**Computed values: electron affinity, ionisation energy and minimum direct gap of films with (110) faces**

The table covers 10 films with (110) faces. Its columns give the electron affinity, ionisation energy and minimum direct gap, computed with r2SCAN+rVV10 in VASP. The structures were relaxed beforehand with r2SCAN.

| crystal | crystal structure | film | electron affinity (eV) | ionisation energy (eV) | minimum direct gap (eV) |
|---|---|---|---|---|---|
| Rb2ICl(110) | P4/mmm | 14.6 Å | 1.2 | 5.386 | 4.268 |
| AlN(110) | zinc blende | 6.2 Å | 3.0 | 5.948 | 3.201 |
| SiGe(110) | zinc blende | 7.9 Å, H-capped | 3.3 | 4.728 | 1.455 |
| ZrSiO4(110) | I4_1/amd | 9.4 Å | 3.4 | 8.153 | 4.838 |
| CdSe(110) | zinc blende | 6.5 Å | 4.1 | 5.889 | 1.831 |
| HgSe(110) | zinc blende | 4.3 Å | 4.2 | 5.557 | 1.354 |
| MgSiAs2(110) | I-42d | 10.5 Å | 4.3 | 5.419 | 1.153 |
| PbSe(110) | rock salt | 11.0 Å | 4.3 | 4.588 | 0.338 |
| HgS(110) | zinc blende | 12.5 Å | 5.1 | 5.772 | 0.686 |
| GaInS3(110) | C2/m | 11.0 Å | 5.3 | 5.758 | 0.486 |

Compare the minimum direct gap with the electron affinity. In most cases the crystal whose minimum direct gap is larger has the smaller electron affinity. Compare ZrSiO4(110) and AlN(110). ZrSiO4(110) has the larger minimum direct gap, 4.838 eV against 3.201 eV. But its electron affinity, 3.4 eV, is larger than the 3.0 eV of AlN(110). The electron affinity ranges from 1.2 eV for Rb2ICl(110) to 5.3 eV for GaInS3(110).